## Calculated density of states near the Fermi level, Fermi velocity and volume per atom of crystals of space group P4mm

Below are the density of states near the Fermi level, Fermi velocity and volume per atom of 13 crystals of space group P4mm. All values were calculated at the PBE level with SIESTA 5.4.2.

| crystal | DOS within 0.2 eV of the Fermi level (states/eV per atom) | mean Fermi velocity (×10⁵ m/s) | volume per atom (Å³) |
|---|---|---|---|
| TiTaAlRu | 1.135 | 2.4 | 16.2 |
| Cu2PtRh | 1.224 | 2.7 | 13.5 |
| NbAlCoRu | 0.744 | 2.8 | 14.1 |
| TiTaAlRh | 0.685 | 2.8 | 16.1 |
| TaAlCoRu | 0.576 | 3.2 | 14.1 |
| TiCuRuW | 0.476 | 3.6 | 14.7 |
| TiTaW2 | 1.188 | 4.2 | 16.7 |
| CuPO2 | 0.353 | 4.5 | 10.7 |
| MnZnAlCu | 0.452 | 4.6 | 13.1 |
| CuBiO2 | 0.189 | 5.2 | 14.6 |
| TiTaRe2 | 0.510 | 5.3 | 15.9 |
| NiPtSiGe | 0.287 | 6.0 | 14.2 |
| Pt2SiGe | 0.176 | 7.8 | 15.8 |

On the whole, the Fermi velocity runs against the density of states near the Fermi level: where the density of states near the Fermi level is higher, the Fermi velocity is usually lower. One departure from the trend: TiTaW2 has a higher density of states near the Fermi level than TiTaAlRh (1.188 states/eV per atom versus 0.685 states/eV per atom), while its Fermi velocity is higher (4.2 ×10⁵ m/s versus 2.8 ×10⁵ m/s). TiTaRe2 and CuPO2 do not follow the tendency either. For TiTaRe2 the density of states near the Fermi level is higher (0.510 states/eV per atom, as opposed to 0.353 states/eV per atom for CuPO2), whereas its Fermi velocity is higher, 5.3 ×10⁵ m/s compared with 4.5 ×10⁵ m/s. Pt2SiGe shows the lowest density of states near the Fermi level (0.176 states/eV per atom), and Cu2PtRh the highest (1.224 states/eV per atom).